## Overview of elastic constant C12, density and volume per atom in crystals of space group P-3m1

Calculated with PET-OMat-S in UPET 0.3.1, the elastic constant C12, density and volume per atom of 10 crystals of space group P-3m1 are collected in the table below.

```
crystal    C12 (GPa)  density (g/cm³)  volume per atom (Å³)
Ti2NbN3       161.39              6.3                10.078
TiAl2Co3      127.24              6.4                12.078
Li4ZnFeO4     117.21              3.9                 9.030
Ni2Ag3        113.97              9.0                16.364
Cr4WMo3N8     103.07              8.9                 9.280
Bi2SbS3        84.79              7.1                24.678
MnCrBi2        49.31              9.3                23.331
ScAuTe2        45.41              7.9                26.116
Ba2MgS3        42.76              3.9                27.805
Ti2InS3        30.51              4.4                19.441
```

In most cases, the crystals whose elastic constant C12 is higher have a smaller volume per atom. Against the tendency, Ti2NbN3 has a higher elastic constant C12 than Li4ZnFeO4 (161.39 GPa against 117.21 GPa) and still a volume per atom that is larger, 10.078 Å³ against 9.030 Å³. A mean elastic constant C12 of 52.69 GPa is found for the 3 crystals that contain sulfur, against 102.51 GPa for the others. The highest elastic constant C12 in the table belongs to Ti2NbN3 (161.39 GPa), the lowest to Ti2InS3 (30.51 GPa).